## Computed density, formation energy and mean nearest-neighbour distance in a set of crystals of space group Cm

This table holds calculated density, formation energy and mean nearest-neighbour distance for 8 crystals of space group Cm. The method was MACE-MPA-0, and the program MACE 0.3.16. Unlike the other columns, the mean atomic mass was not calculated but derived from the formula.

| crystal | density (g/cm³) | formation energy (eV/atom) | mean nearest-neighbour distance (Å) | mean atomic mass (u) |
|---|---|---|---|---|
| InBSb2 | 6.8 | 0.47 | 2.32 | 92 |
| Ga2In4As5P | 5.1 | −0.27 | 2.53 | 84 |
| Ni8Si7Ge | 6.2 | −0.48 | 2.29 | 46 |
| Zr2TiTaSi8 | 5.6 | −0.55 | 2.53 | 53 |
| PdPtSiGe | 10.6 | −0.55 | 2.47 | 101 |
| Zn4Se3S | 4.8 | −0.74 | 2.43 | 66 |
| Zn4Ge3SnO12 | 4.3 | −1.65 | 1.84 | 40 |
| Zn4B3SbO10 | 4.4 | −1.92 | 1.59 | 32 |

The data show that a higher mean atomic mass is usually found alongside a higher density. Compared with Ga2In4As5P, Ni8Si7Ge has a higher density, 6.2 g/cm³ against 5.1 g/cm³. Its mean atomic mass, however, is lower: 46 u against 84 u. The volume per atom accounts for the density of Ga2In4As5P falling below that of Ni8Si7Ge despite its heavier atoms: 27.12 Å³ for Ga2In4As5P, against 12.28 Å³. As density equals mean atomic mass divided by volume per atom, the extra room more than offsets the additional mass. Of all entries, PdPtSiGe has the highest density (10.6 g/cm³) and Zn4Ge3SnO12 the lowest (4.3 g/cm³).